Calculated band gaps of crystals that contain fluorine

Calculations with r2SCANh in VASP give the band gaps of the 9 crystals that contain fluorine listed in the table below. The geometry of each crystal comes from an earlier relaxation with PBEsol, which is a different method from the one used here. Unlike the other columns, the mean atomic mass is not calculated but follows from the formula alone. A word of caution is in order: the calculations do not establish that each of these crystals can be made, and some of them exist only on paper.

```
crystal            band gap (eV)  mean atomic mass (u)
LiHF2 (R-3m)               10.12                    11
NaHF2 (R-3m)                8.78                    15
LiVF3 (R-3)                 4.49                    23
KNa2ScF6 (Fm-3m)            6.99                    24
Na2ScCuF6 (Fm-3m)           1.26                    27
CoF2 (rutile)               3.69                    32
LiTaF3 (R-3)                0.56                    49
CdF2 (rutile)               4.56                    50
BaMnAsF (P4/nmm)            1.78                    72
```

Crystals with a larger band gap tend to have a lower mean atomic mass, though the rule is not without exceptions. Exceptions exist, and CdF2 and Na2ScCuF6 provide one. Although CdF2 has the larger band gap of the two, 4.56 eV against 1.26 eV, its mean atomic mass of 50 u is higher than that of Na2ScCuF6, 27 u. The band gap of LiVF3 (4.49 eV) is close to that of CdF2 (4.56 eV). Their mean atomic mass, however, differs clearly, 23 u against 50 u. The band gap spans a range from 0.56 eV for LiTaF3 up to 10.12 eV for LiHF2.